Computed band gap and ionisation energy for films with (110) faces

For 9 films with (110) faces, we calculated the band gap and ionisation energy with r2SCAN, using VASP. The results are collected in the table below. The calculations start from structures that had been relaxed with PBEsol.

```
crystal        crystal structure                   film  band gap (eV)  ionisation energy (eV)
AlN(110)             zinc blende                 13.9 Å            3.2                    5.86
C(110)                   diamond        7.5 Å, H-capped            2.6                    3.23
CaH2(110)               fluorite                  5.7 Å            1.9                    3.35
CdTe(110)            zinc blende                 13.8 Å            1.7                    5.49
ScCuSe2(110)               I-42d                  8.0 Å            1.0                    6.03
Sc3Al2N5(110)               C2/m                 11.6 Å            0.9                    4.76
In2SbP(110)                    –  9 Å, P at the surface            0.8                    5.04
GeSnTe2(110)              P4/mmm                  6.1 Å            0.3                    3.92
ZrPtGe(110)         half-Heusler                  4.3 Å            0.2                    4.04
```

Sorting the crystals by band gap does not bring any clear order into their ionisation energies. Of all entries, AlN(110) shows the largest band gap and ZrPtGe(110) the smallest, at 3.2 eV and 0.2 eV respectively.